**Band gap, lattice parameter a and density of crystals of space group R3m that contain chlorine**

The following table gives calculated values of band gap, lattice parameter a and density for 9 crystals of space group R3m that contain chlorine. All calculations used PBE+D3 and were run in SIESTA.

```json
[
  {"crystal": "NaAgBrCl", "band gap (eV)": 2.470, "a (Å)": 4.101, "density (g/cm³)": 4.30},
  {"crystal": "NaLiICl", "band gap (eV)": 3.466, "a (Å)": 4.140, "density (g/cm³)": 3.21},
  {"crystal": "KNaLi2I2Cl2", "band gap (eV)": 3.546, "a (Å)": 4.231, "density (g/cm³)": 3.07},
  {"crystal": "Mg2PCl", "band gap (eV)": 0.284, "a (Å)": 4.266, "density (g/cm³)": 1.89},
  {"crystal": "KLiICl", "band gap (eV)": 3.746, "a (Å)": 4.338, "density (g/cm³)": 2.92},
  {"crystal": "Mg2AsCl", "band gap (eV)": 0.000, "a (Å)": 4.411, "density (g/cm³)": 2.54},
  {"crystal": "KClO3", "band gap (eV)": 4.528, "a (Å)": 5.777, "density (g/cm³)": 2.56},
  {"crystal": "RbClO3", "band gap (eV)": 4.684, "a (Å)": 6.070, "density (g/cm³)": 3.27},
  {"crystal": "CsClO3", "band gap (eV)": 4.820, "a (Å)": 6.387, "density (g/cm³)": 3.75}
]
```

The lattice parameter a is largest for CsClO3 and smallest for NaAgBrCl, at 6.387 Å and 4.101 Å respectively. Crystals with a larger band gap tend to have a larger lattice parameter a as well. Compare NaLiICl and Mg2AsCl: the band gap is 3.466 eV for NaLiICl and 0.000 eV for Mg2AsCl, so NaLiICl has the larger band gap. Its lattice parameter a, however, is smaller: 4.140 Å against 4.411 Å. The series KClO3 5.777 Å, RbClO3 6.070 Å, CsClO3 6.387 Å varies only one element down a group of the periodic table. The lattice parameter a rises at every step. Of the crystals in the table, 3 contain oxygen. Their mean lattice parameter a is 6.078 Å, against 4.248 Å for the others.